Table of change in volume per atom and distance to the site's neighbours for point defects in crystals that contain molybdenum

The values of change in volume per atom and distance to the site's neighbours in this table are calculated, not measured. They come from PBEsol runs in the unnamed plane-wave code for 8 point defects in crystals that contain molybdenum.

```
crystal   crystal structure                      defect  change in volume (%)  mean distance to neighbours (Å)
BaMoO3     cubic perovskite  La-doped, cell of 40 atoms                  -0.4                             2.77
InMo6As                Pm-3  Ga-doped, cell of 32 atoms                  -1.1                             2.74
CoRu6Mo3               P3m1                    16.7% Cr                  -1.3                             2.67
Mo5Si3               I4/mcm  Ge-doped, cell of 48 atoms                   0.3                             2.58
TaWMo2N4              P-6m2  Mn-doped, cell of 32 atoms                  -0.4                             2.22
CrMoCN                P-6m2   B-doped, cell of 32 atoms                   0.6                             2.13
HfMoN2                P-6m2   W-doped, cell of 36 atoms                   0.0                             2.13
MoSi7C8                 R3m                    3.57% Ga                   0.5                             2.00
```

The distance to the site's neighbours ranges from 2.00 Å for MoSi7C8 with 3.57% Ga to 2.77 Å for La-doped BaMoO3. Sorting by change in volume per atom roughly sorts by distance to the site's neighbours in the opposite direction. The match is not exact.

La-doped BaMoO3 has a larger change in volume per atom than CoRu6Mo3 with 16.7% Cr, at -0.4 % against -1.3 %. Yet its distance to the site's neighbours is larger, at 2.77 Å against 2.67 Å. The 3 crystals that contain nitrogen have a mean distance to the site's neighbours of 2.16 Å. The others have a mean of 2.55 Å.